This memo reports the band gap and ionisation energy of 8 films that contain nitrogen. All values were calculated with PBE using CP2K 2026.2. All crystal structures had been relaxed with PBEsol before the present calculations were made.

```
crystal         crystal structure    film  band gap (eV)  ionisation energy (eV)
In5P3N2(100)                 Imm2   5.8 Å           0.66                    5.01
Cs2NF(100)                   Imm2   7.4 Å           0.74                    4.07
Y2Si3N4O3(100)            P-42_1m   7.6 Å           1.38                    4.42
GaAlN2(11-20)                 R3m   9.4 Å           2.10                    5.71
AlBN2(100)                 Pmn2_1   4.2 Å           2.26                    5.28
GaAl3N4(100)               Pmn2_1   7.8 Å           2.49                    5.73
Al2B3N5(100)                   C2  12.5 Å           3.56                    5.69
Si2N2O(110)                Cmc2_1  18.8 Å           4.00                    6.85
```

The data indicate that ionisation energy and band gap tend to increase together. A higher ionisation energy is mostly accompanied by a larger band gap. This does not hold for In5P3N2(100) and Cs2NF(100). The ionisation energy is 5.01 eV for In5P3N2(100) and 4.07 eV for Cs2NF(100), whereas the band gap is 0.66 eV for In5P3N2(100) and 0.74 eV for Cs2NF(100), so that the band gap of In5P3N2(100) is smaller. The ionisation energy ranges from 4.07 eV for Cs2NF(100) to 6.85 eV for Si2N2O(110).